Volume per atom and density of crystals of space group Pm-3m

Listed here are 7 crystals of space group Pm-3m with their volume per atom and density. The values come from calculations with PBEsol, run in VASP 6.6.1. Unlike the other columns, the mean atomic mass requires no calculation beyond the formula.

<table>
<tr><th>crystal</th><th>volume per atom (Å³)</th><th>mean atomic mass (u)</th><th>density (g/cm³)</th></tr>
<tr><td>Sn4Te3Se</td><td>29.83</td><td>117</td><td>6.518</td></tr>
<tr><td>LuRh3C</td><td>13.65</td><td>99</td><td>12.057</td></tr>
<tr><td>Y3AlN</td><td>21.09</td><td>62</td><td>4.846</td></tr>
<tr><td>Fe13Ge3</td><td>11.15</td><td>59</td><td>8.784</td></tr>
<tr><td>Mg4Se3O</td><td>17.96</td><td>44</td><td>4.046</td></tr>
<tr><td>Y3AlN4</td><td>13.24</td><td>44</td><td>5.481</td></tr>
<tr><td>Ga3AlN4</td><td>9.15</td><td>37</td><td>6.629</td></tr>
</table>

Sn4Te3Se shows the largest volume per atom in the table (29.83 Å³), while Ga3AlN4 shows the smallest (9.15 Å³). Crystals with a larger volume per atom tend to have a higher mean atomic mass as well. Against the trend, Mg4Se3O combines a larger volume per atom than Fe13Ge3 (17.96 Å³ versus 11.15 Å³) with a lower mean atomic mass (44 u versus 59 u).